The following table holds results for 16 crystals of space group P-6m2, namely their minimum optical phonon frequency, Young's modulus and elastic constant C11. These were computed with PET-OMat-S in UPET.

```json
[
  {"crystal": "Mn4AlInC2", "min. optical phonon at Γ (cm⁻¹)": 76.08, "Young's modulus (GPa)": 215.6, "C11 (GPa)": 274.33},
  {"crystal": "Ti4SiGe", "min. optical phonon at Γ (cm⁻¹)": 149.33, "Young's modulus (GPa)": 187.8, "C11 (GPa)": 230.84},
  {"crystal": "ZrVN2", "min. optical phonon at Γ (cm⁻¹)": 180.89, "Young's modulus (GPa)": 294.8, "C11 (GPa)": 426.17},
  {"crystal": "Sr2Cd5Pt5", "min. optical phonon at Γ (cm⁻¹)": -26.73, "Young's modulus (GPa)": 82.8, "C11 (GPa)": 116.74},
  {"crystal": "Cu2SnSb", "min. optical phonon at Γ (cm⁻¹)": 88.78, "Young's modulus (GPa)": 68.8, "C11 (GPa)": 101.71},
  {"crystal": "TaW4N5", "min. optical phonon at Γ (cm⁻¹)": 47.22, "Young's modulus (GPa)": 358.8, "C11 (GPa)": 595.91},
  {"crystal": "Mn6GaBi", "min. optical phonon at Γ (cm⁻¹)": 85.24, "Young's modulus (GPa)": 62.5, "C11 (GPa)": 86.57},
  {"crystal": "ZrNi6Si3Ge3", "min. optical phonon at Γ (cm⁻¹)": -87.88, "Young's modulus (GPa)": 180.4, "C11 (GPa)": 223.19},
  {"crystal": "CoNi2Pd", "min. optical phonon at Γ (cm⁻¹)": 75.17, "Young's modulus (GPa)": 192.1, "C11 (GPa)": 306.40},
  {"crystal": "Hf2W2CN3", "min. optical phonon at Γ (cm⁻¹)": 75.56, "Young's modulus (GPa)": 382.6, "C11 (GPa)": 443.60},
  {"crystal": "MnIn2FeO6", "min. optical phonon at Γ (cm⁻¹)": 79.57, "Young's modulus (GPa)": 163.8, "C11 (GPa)": 233.60},
  {"crystal": "Ti4PdSi", "min. optical phonon at Γ (cm⁻¹)": 63.11, "Young's modulus (GPa)": 116.1, "C11 (GPa)": 202.34},
  {"crystal": "CdNi2Ag2Ge", "min. optical phonon at Γ (cm⁻¹)": -66.63, "Young's modulus (GPa)": 85.5, "C11 (GPa)": 170.28},
  {"crystal": "Co5Ni2SiGe3", "min. optical phonon at Γ (cm⁻¹)": 71.06, "Young's modulus (GPa)": 155.4, "C11 (GPa)": 264.07},
  {"crystal": "VAlHN2", "min. optical phonon at Γ (cm⁻¹)": 135.33, "Young's modulus (GPa)": 202.2, "C11 (GPa)": 288.19},
  {"crystal": "Pt3Ru3W2", "min. optical phonon at Γ (cm⁻¹)": 78.77, "Young's modulus (GPa)": 356.4, "C11 (GPa)": 459.27}
]
```

The minimum optical phonon frequency ranges from -87.88 cm⁻¹ for ZrNi6Si3Ge3 to 180.89 cm⁻¹ for ZrVN2. For these crystals, the Young's modulus does not follow the minimum optical phonon frequency in any clear way. A frequency below zero in the phonon table is the usual way of writing an imaginary frequency, and it signals that the structure is not stable in this form.